**Point defects in crystals that contain gallium, with calculated maximum atomic spin moment and maximum gap near the Fermi level**

This table holds calculated maximum atomic spin moment and maximum gap near the Fermi level for 7 point defects in crystals that contain gallium. The method was LDA, and the program GPAW. The structures used were those relaxed previously with r2SCAN, a separate method.

```
crystal     crystal structure                                      defect  max. spin moment of an atom (μB)  max. gap near the Fermi level (eV)
AlGaO3                    R32                                      25% Zn                              0.11                               3.461
Al2Ga2SiO8                 Cm                                     12.5% N                              0.28                               1.913
AlGa2N3                  Imm2                Al vacancy, cell of 29 atoms                              0.23                               1.856
GaP               zinc blende                  Ta-doped, cell of 32 atoms                              0.89                               0.848
ScAl2GaO6                  R3  Al vacancy (site 1 of 2), cell of 39 atoms                              0.28                               4.371
GaN                  wurtzite                  Co-doped, cell of 36 atoms                              2.58                               0.749
AlGa3O6                    R3                  Hg-doped, cell of 40 atoms                              0.18                               2.307
```

The largest maximum gap near the Fermi level in the table is that of the Al vacancy in ScAl2GaO6, at 4.371 eV, and the smallest is that of Co-doped GaN, at 0.749 eV. The data indicate that a smaller maximum atomic spin moment is usually found alongside a larger maximum gap near the Fermi level.

Against the tendency, the Al vacancy in ScAl2GaO6 shows a larger maximum gap near the Fermi level than Hg-doped AlGa3O6 (4.371 eV against 2.307 eV) together with a larger maximum atomic spin moment (0.28 μB against 0.18 μB). A mean maximum gap near the Fermi level of 3.013 eV is found for the 4 crystals that contain oxygen, and one of 1.151 eV for the others.